# Computed density, mean nearest-neighbour distance, shear modulus and band gap for a set of crystals that contain oxygen

The table below collects the density, mean nearest-neighbour distance, shear modulus and band gap for 14 crystals that contain oxygen. Every value comes from a PBE calculation carried out in SIESTA.

```
crystal       structure  density (g/cm³)  mean nearest-neighbour distance (Å)  shear modulus (GPa)  band gap (eV)
K5NaAu2O2        I4/mmm             3.85                                2.740                   14          0.649
K3AuO             Pm-3m             3.69                                2.867                   14          0.522
KNa2AuO          P4/mmm             4.31                                2.588                   19          0.518
Na4SeSO8           F222             2.82                                1.833                   22          3.006
Na4PtO4            I4/m             4.65                                2.121                   23          0.000
Na3AuO            Pm-3m             4.76                                2.499                   24          0.979
MgZnO2             Pmm2             4.07                                1.999                   42          1.631
ZrHfCd2O6            R3             7.18                                2.129                   42          2.283
LaOF       half-Heusler             6.01                                2.499                   52          4.869
NaPbO2           P4/mmm             7.48                                2.320                   53          0.000
TiMnO4             Cmmm             4.58                                1.919                  101          0.000
TiNbW2O8           Pmmm             7.73                                2.002                  107          0.000
Li2TaAsO6           R-3             6.08                                1.910                  107          2.248
Ir3RuO8             R-3            11.29                                2.007                  148          0.000
```

Splitting the table into the 4 crystals that contain gold and all others gives mean shear moduli of 18 GPa and 70 GPa, respectively. As a rule, though not without exceptions, the crystals whose shear modulus is higher are also those whose density is higher. An example that runs the other way is TiMnO4, whose shear modulus of 101 GPa is higher than the 42 GPa of ZrHfCd2O6, while its density, 4.58 g/cm³, is lower than the 7.18 g/cm³ found for ZrHfCd2O6. A further exception is MgZnO2, which has a higher shear modulus than Na4PtO4 (42 GPa against 23 GPa), yet its density, at 4.07 g/cm³, is lower than that of Na4PtO4, which is 4.65 g/cm³. The calculations say nothing about whether each of these crystals can be made, and a number of them exist only on paper.